Band gap, mean nearest-neighbour distance and density for a set of crystals of three elements

For 9 crystals of three elements I calculated the band gap, mean nearest-neighbour distance and density with PBEsol+D3(BJ), running the calculations in GPAW. The table lists the results. The mean atomic mass is not a result of the calculations. It follows directly from each formula.

| crystal | structure | band gap (eV) | mean nearest-neighbour distance (Å) | density (g/cm³) | mean atomic mass (u) |
|---|---|---|---|---|---|
| Al3AsP2 | I-4m2 | 1.3 | 2.37 | 2.9 | 36.30 |
| NaAsF6 | R-3 | 5.3 | 1.83 | 3.3 | 26.49 |
| NaSbF6 | R-3 | 5.3 | 1.94 | 3.7 | 32.34 |
| Al2SbAs | R3m | 0.6 | 2.49 | 4.1 | 62.66 |
| Al2InAs3 | I-4m2 | 1.2 | 2.47 | 4.6 | 65.59 |
| Cu2SnS3 | Cc | 0.0 | 2.27 | 5.0 | 57.00 |
| Sn2SbI | P3m1 | 0.0 | 3.02 | 5.6 | 121.52 |
| MgPbS2 | R-3m | 0.5 | 2.68 | 5.9 | 73.91 |
| LaLuO3 | cubic perovskite | 1.3 | 2.26 | 8.3 | 72.38 |

Of all the crystals here, Sn2SbI has the largest mean nearest-neighbour distance (3.02 Å) and NaAsF6 the smallest mean nearest-neighbour distance (1.83 Å). As a rule, the mean atomic mass is higher where the mean nearest-neighbour distance is larger, though not in every case. Compare Al3AsP2 with LaLuO3. With 2.37 Å against 2.26 Å, Al3AsP2 has a larger mean nearest-neighbour distance, yet its mean atomic mass of 36.30 u is lower than the 72.38 u of LaLuO3.